**Density, volume per atom and density of states near the Fermi level across crystals of space group P-62m**

What follows are the calculated density, volume per atom and density of states near the Fermi level of 6 crystals of space group P-62m. The method was PBEsol, and the program was VASP 6.6.1.

```json
[
  {"crystal": "ScHf5", "density (g/cm³)": 11.977, "volume per atom (Å³)": 21.66, "DOS within 0.2 eV of the Fermi level (states/eV per atom)": 0.659},
  {"crystal": "Sc6FeTe2", "density (g/cm³)": 5.133, "volume per atom (Å³)": 20.88, "DOS within 0.2 eV of the Fermi level (states/eV per atom)": 1.077},
  {"crystal": "HfRhSn", "density (g/cm³)": 11.991, "volume per atom (Å³)": 18.47, "DOS within 0.2 eV of the Fermi level (states/eV per atom)": 0.539},
  {"crystal": "MgGaAu", "density (g/cm³)": 9.253, "volume per atom (Å³)": 17.41, "DOS within 0.2 eV of the Fermi level (states/eV per atom)": 0.273},
  {"crystal": "PdPtP", "density (g/cm³)": 12.722, "volume per atom (Å³)": 14.47, "DOS within 0.2 eV of the Fermi level (states/eV per atom)": 0.574},
  {"crystal": "InCu5", "density (g/cm³)": 9.294, "volume per atom (Å³)": 12.88, "DOS within 0.2 eV of the Fermi level (states/eV per atom)": 0.301}
]
```

The volume per atom spans a range from 12.88 Å³ for InCu5 to 21.66 Å³ for ScHf5. The density of states near the Fermi level and the volume per atom mostly move together. A higher density of states near the Fermi level usually comes with a larger volume per atom. The tendency does not hold for Sc6FeTe2 and ScHf5. Of the two, Sc6FeTe2 has the higher density of states near the Fermi level, at 1.077 states/eV per atom compared with 0.659 states/eV per atom. But its volume per atom of 20.88 Å³ is smaller than the 21.66 Å³ of ScHf5.